### Crystals of space group P-43m: maximum zone-centre phonon frequency without LO shift and lattice parameter a

The table collects SevenNet-0 results from SevenNet 0.13.0 for the maximum zone-centre phonon frequency without LO shift and lattice parameter a of 15 crystals of space group P-43m.

```
crystal	max. phonon at Γ, no LO shift (cm⁻¹)	a (Å)
Zn4Cu4AsP3	272	5.72
Na3CaLuSe4	246	6.52
CdNiAu3Se4	134	6.15
Na4Zn4AsP3	287	6.22
TaSi3Ge4	327	5.68
Cu4SO	547	4.54
Ti4Co3Ni5Sn4	212	6.10
Co3Ni5Mo4Sn4	209	6.14
Si5Ge3	368	5.56
Y4ZnAs4O	439	6.10
Y4ZnP4O	475	5.92
GeSn4C3	530	5.32
GePb4C3	385	5.65
Y4ZnN4O	609	5.28
TiSi3Ge4	328	5.68
```

The highest maximum zone-centre phonon frequency without LO shift belongs to Y4ZnN4O, with 609 cm⁻¹. At the other end, the maximum zone-centre phonon frequency without LO shift of CdNiAu3Se4 is lowest, with 134 cm⁻¹. The data show a broad trend in which the lattice parameter a is smaller where the maximum zone-centre phonon frequency without LO shift is higher. The tendency does not hold for Y4ZnAs4O and TaSi3Ge4. With a maximum zone-centre phonon frequency without LO shift of 439 cm⁻¹, Y4ZnAs4O exceeds TaSi3Ge4 (327 cm⁻¹) in this respect, but its lattice parameter a of 6.10 Å is larger than that of TaSi3Ge4, which is 5.68 Å. The mean maximum zone-centre phonon frequency without LO shift is 518 cm⁻¹ among the 4 crystals that contain oxygen and 300 cm⁻¹ among the others. In the series Y4ZnN4O 609 cm⁻¹, Y4ZnP4O 475 cm⁻¹, Y4ZnAs4O 439 cm⁻¹, where only one element moves down its group, the maximum zone-centre phonon frequency without LO shift falls at every step.